Calculations with PET-OMat-S in UPET 0.3.1 gave formation energy and volume per atom for 18 crystals of space group R3. The results are listed below. The mean atomic mass is not a calculated result. It follows from the formula.

| crystal | formation energy (eV/atom) | volume per atom (Å³) | mean atomic mass (u) |
|---|---|---|---|
| AlAs2N3 | 0.2081 | 13.61 | 36.5 |
| Si7Ge | 0.1626 | 18.79 | 33.7 |
| Fe3Co3Pd | 0.0534 | 11.99 | 64.4 |
| Si11Sn | 0.0514 | 21.47 | 35.6 |
| MnBe3CdAu3 | -0.0053 | 14.48 | 98.2 |
| CoNi3Sn4 | -0.0175 | 16.32 | 88.7 |
| Fe4Te7S | -0.1348 | 19.79 | 95.7 |
| Fe4Te3S5 | -0.2822 | 15.83 | 63.9 |
| Fe8Si6GeSn | -0.2870 | 11.86 | 50.4 |
| Ru4Te5Se3 | -0.3323 | 20.79 | 106.6 |
| NbV3W2C3 | -0.3791 | 12.05 | 72.2 |
| AlGa2P3 | -0.4848 | 20.90 | 43.2 |
| GaIn3S6 | -0.5042 | 21.84 | 60.7 |
| Co3NiSi4 | -0.5749 | 10.96 | 43.5 |
| Al4CuPt3 | -0.8648 | 14.59 | 94.6 |
| K6NbSbSe8 | -0.9883 | 33.98 | 67.6 |
| Ti3Si3N8 | -1.1036 | 11.31 | 24.3 |
| Zr3Si3N8 | -1.1585 | 12.05 | 33.6 |

The mean atomic mass varies without clear relation to the volume per atom. The volume per atom is largest for K6NbSbSe8 (33.98 Å³) and smallest for Co3NiSi4 (10.96 Å³). Of the crystals in the table, 3 contain nitrogen. Mean volume per atom of this group: 12.32 Å³. Mean volume per atom of the others: 17.71 Å³. For Ru4Te5Se3 and AlGa2P3, the volume per atom is close: 20.79 Å³ and 20.90 Å³. The mean atomic mass, however, is 106.6 u for Ru4Te5Se3 and 43.2 u for AlGa2P3.